Calculated density of states near the Fermi level and volume per atom of crystals that contain nitrogen

The density of states near the Fermi level and volume per atom of 11 crystals that contain nitrogen are given in the table below. None of these values is measured: each was calculated with AM05 in VASP 6.6.1.

| crystal | structure | DOS within 0.2 eV of the Fermi level (states/eV per atom) | volume per atom (Å³) |
|---|---|---|---|
| ZrVN2 | P-6m2 | 0.49 | 10.0 |
| HfW2N3 | P-3m1 | 0.40 | 10.3 |
| HfNbCN | P4/mmm | 0.35 | 11.1 |
| GaN | WC type | 0.26 | 9.9 |
| TaN | P-62m | 0.10 | 11.2 |
| NbAlCN | P3m1 | 0.63 | 12.4 |
| AlWN2 | P3m1 | 0.66 | 11.0 |
| WMoN2 | Imm2 | 0.50 | 10.0 |
| TaNbN2 | P-3m1 | 0.27 | 10.7 |
| ScN | rock salt | 0.03 | 11.2 |
| TiTaCN | R3m | 0.33 | 10.2 |

The volume per atom is largest for NbAlCN, at 12.4 Å³, and smallest for GaN, at 9.9 Å³. The density of states near the Fermi level and the volume per atom do not appear to be related in any obvious way here.